Computed band gap, mean nearest-neighbour distance and lattice parameter c of selected crystals of space group Pmn2_1 that contain oxygen

Calculations with r2SCAN+rVV10 in VASP supplied the band gap, mean nearest-neighbour distance and lattice parameter c shown below for 7 crystals of space group Pmn2_1 that contain oxygen.

```
crystal	band gap (eV)	mean nearest-neighbour distance (Å)	c (Å)
CdSnO2	0.6	2.247	3.352
SnO	1.6	2.124	3.953
WMoO6	1.6	1.776	3.833
PbO	2.0	2.225	3.545
MgZnO2	2.3	1.962	5.152
InHO2	2.6	1.429	5.286
AlHO2	7.0	1.354	4.693
```

On the whole, the mean nearest-neighbour distance is smaller where the band gap is larger. The tendency does not hold for PbO and WMoO6. With a band gap of 2.0 eV, PbO exceeds WMoO6 (1.6 eV), while its mean nearest-neighbour distance of 2.225 Å is larger than the 1.776 Å of WMoO6.